For this screening we calculated the densities of states near the Fermi level of 10 crystals that contain carbon using PBE as implemented in FLEUR MaX-R8.1, and the results are collected in the table. The crystal structures were relaxed beforehand with PBEsol. Mean atomic masses are included for reference. They come from the formulas, not from the calculations.

```
crystal	structure	mean atomic mass (u)	DOS within 0.2 eV of the Fermi level (states/eV per atom)
ZrWC	P3m1	96	0.544
Nb4VC2N3	P-6m2	49	0.483
ScCrC2	P6_3/mmc	30	0.456
NbVCO	P3m1	43	0.450
ReC2	P6_3/mmc	70	0.384
MoC	NiAs type	54	0.376
NbW2CN2	Pm	83	0.343
Nb2Si2CN	P4mm	45	0.328
ZrTa2C3	P-3m1	82	0.286
SnGeSiC	P3m1	58	0.063
```

ZrWC stands out with the highest density of states near the Fermi level in the table (0.544 states/eV per atom), and SnGeSiC has the lowest density of states near the Fermi level (0.063 states/eV per atom). There is no clear link between the mean atomic mass and the density of states near the Fermi level in these results.